### Lattice parameter c, density, mean nearest-neighbour distance and band gap in a set of crystals of space group R-3

For 9 crystals of space group R-3, the lattice parameter c, density, mean nearest-neighbour distance and band gap were calculated with PBEsol+U, using VASP 6.6.1, and the results are collected in the following table.

| crystal | c (Å) | density (g/cm³) | mean nearest-neighbour distance (Å) | band gap (eV) |
|---|---|---|---|---|
| CrIn6O12 | 8.9358 | 6.8 | 1.983 | 1.006 |
| In6WO12 | 8.9591 | 7.5 | 2.025 | 2.007 |
| In6MoO12 | 8.9622 | 6.9 | 2.024 | 2.071 |
| In6TeO12 | 9.0417 | 7.1 | 2.033 | 1.156 |
| CaY2CrO6 | 13.4176 | 4.8 | 2.028 | 0.000 |
| CaLa2CrO6 | 13.4294 | 6.0 | 2.049 | 0.000 |
| ZnPtF6 | 13.4834 | 6.5 | 1.950 | 2.112 |
| NiPtF6 | 13.5291 | 6.4 | 1.953 | 2.196 |
| CoPtF6 | 13.6012 | 6.2 | 1.960 | 2.100 |

The mean nearest-neighbour distance is largest for CaLa2CrO6, at 2.049 Å, and smallest for ZnPtF6, at 1.950 Å. The band gap and the mean nearest-neighbour distance tend to move in opposite directions: where the band gap is larger, the mean nearest-neighbour distance is usually smaller. An exception is In6WO12. Its band gap of 2.007 eV exceeds the 1.006 eV of CrIn6O12, but its mean nearest-neighbour distance, 2.025 Å, is larger than that of CrIn6O12, 1.983 Å.